# Computed mean nearest-neighbour distance and density of selected crystals that contain silicon

Listed here are 14 crystals that contain silicon together with their mean nearest-neighbour distance and density. The values come from MACE-MPA-0 calculations run in MACE. Unlike the other columns, the mean atomic mass is taken from the formula, not calculated.

| crystal | mean atomic mass (u) | mean nearest-neighbour distance (Å) | density (g/cm³) |
|---|---|---|---|
| ZrHfSi2 (Pmmm) | 81.5 | 2.717 | 7.5 |
| TaMo3Si4Ge4 (I4mm) | 72.6 | 2.639 | 8.3 |
| W2Si3Ge (I4_1md) | 87.4 | 2.614 | 10.4 |
| TiMoSi4 (Cmme) | 42.7 | 2.609 | 5.2 |
| Pd2Ir2SiGe (P3m1) | 116.3 | 2.471 | 12.7 |
| Ti3Co3Si2Ge (P-62m) | 49.9 | 2.420 | 6.2 |
| Si3Ge2 (R-3m) | 45.9 | 2.394 | 3.6 |
| Ti2NiPtSi4 (Pm) | 57.7 | 2.384 | 6.5 |
| Si3Ge (Cmcm) | 39.2 | 2.374 | 3.1 |
| SiBi12O20 (I23) | 86.5 | 2.065 | 8.7 |
| CdSiO3 (R32) | 37.7 | 1.908 | 6.0 |
| Si5C3 (Amm2) | 22.1 | 1.859 | 2.9 |
| GeSiO3 (Amm2) | 29.7 | 1.771 | 3.9 |
| SiGe3O8 (C2) | 31.2 | 1.708 | 3.2 |

- The largest mean nearest-neighbour distance in the table belongs to ZrHfSi2, at 2.717 Å, and the smallest to SiGe3O8, at 1.708 Å.
- On the whole, the mean atomic mass and the mean nearest-neighbour distance rise together: a higher mean atomic mass mostly goes with a larger mean nearest-neighbour distance.
- For SiBi12O20 and TiMoSi4, the relation is reversed. The mean atomic mass of SiBi12O20 is higher (86.5 u against 42.7 u), but its mean nearest-neighbour distance is smaller (2.065 Å against 2.609 Å).
- A similar mean atomic mass does not mean a similar mean nearest-neighbour distance. For W2Si3Ge and SiBi12O20, the mean atomic mass is 87.4 u and 86.5 u, while the mean nearest-neighbour distance is 2.614 Å and 2.065 Å.